### Calculated elastic constant C44, formation energy, density and maximum zone-centre phonon frequency without LO shift of crystals of space group I4/m

The table lists the elastic constant C44, formation energy, density and maximum zone-centre phonon frequency without LO shift of 12 crystals of space group I4/m, calculated with SevenNet-0 in SevenNet.

| crystal | C44 (GPa) | formation energy (eV/atom) | density (g/cm³) | max. phonon at Γ, no LO shift (cm⁻¹) |
|---|---|---|---|---|
| Zr4HfS10 | 16.3 | −1.39 | 4.676 | 312.7 |
| Na4PtO4 | 15.1 | −1.19 | 4.500 | 565.7 |
| Na4RuO4 | 17.4 | −1.26 | 3.371 | 583.2 |
| Na4TaO4 | 22.1 | −1.82 | 3.943 | 704.2 |
| Ni2Pt12Ru | 85.0 | 0.00 | 18.916 | 165.0 |
| CrNi4 | 105.9 | −0.07 | 8.760 | 276.5 |
| Ni2CuPt12 | 71.0 | −0.04 | 18.723 | 165.1 |
| Zr4HfSe10 | 11.7 | −1.18 | 6.219 | 188.2 |
| FeNi2Pt12 | 72.7 | −0.03 | 18.745 | 161.7 |
| HfTi4N4 | 95.2 | −1.66 | 7.100 | 512.9 |
| Sr2LiRuO6 | 30.2 | −1.91 | 5.136 | 713.0 |
| Cd4HgO5 | 42.5 | −0.87 | 8.691 | 341.7 |

In most pairs of crystals, the one with the higher density also has the higher elastic constant C44. The trend fails for Zr4HfSe10 against Na4TaO4. With the higher density (6.219 g/cm³ against 3.943 g/cm³), Zr4HfSe10 has the lower elastic constant C44 (11.7 GPa against 22.1 GPa). CrNi4 and Cd4HgO5 almost match in density (8.760 g/cm³ against 8.691 g/cm³). Their elastic constants C44, 105.9 GPa and 42.5 GPa, do not. At the extremes of elastic constant C44 stand CrNi4 with 105.9 GPa and Zr4HfSe10 with 11.7 GPa. The 4 crystals that contain nickel average 83.7 GPa in elastic constant C44, the others 31.3 GPa.